### Volume per atom, Young's modulus and bulk modulus: calculated values for crystals that contain nitrogen

This table gives calculated values of the volume per atom, Young's modulus and bulk modulus for 8 crystals that contain nitrogen, obtained with SevenNet-0 in SevenNet. Unlike the calculated properties, the mean atomic mass requires nothing beyond the formula.

```
crystal,structure,volume per atom (Å³),mean atomic mass (u),Young's modulus (GPa),bulk modulus (GPa)
MgSc4ZnN4F4,F-43m,13.5,28.7,77.30,105
Si3Ge2SnN8,Pm,12.3,32.9,183.14,177
Sc2GaInN4,Cmmm,11.5,41.3,260.29,204
Sc6GaInN8,C2/m,11.5,35.4,264.29,196
HfTa3Nb2N6,Cm,11.1,82.6,275.74,307
YScAl2N4,P2/m,10.9,30.5,226.63,227
WMo7N8,P2/m,10.2,60.5,359.98,338
Ti4NbN5,Immm,9.9,35.4,319.58,290
```

There is a general tendency for the bulk modulus to be higher where the Young's modulus is higher. Sc6GaInN8 and YScAl2N4 run against this tendency. Although the Young's modulus of Sc6GaInN8 is higher, 264.29 GPa as against 226.63 GPa, its bulk modulus (196 GPa) is lower than that of YScAl2N4 (227 GPa).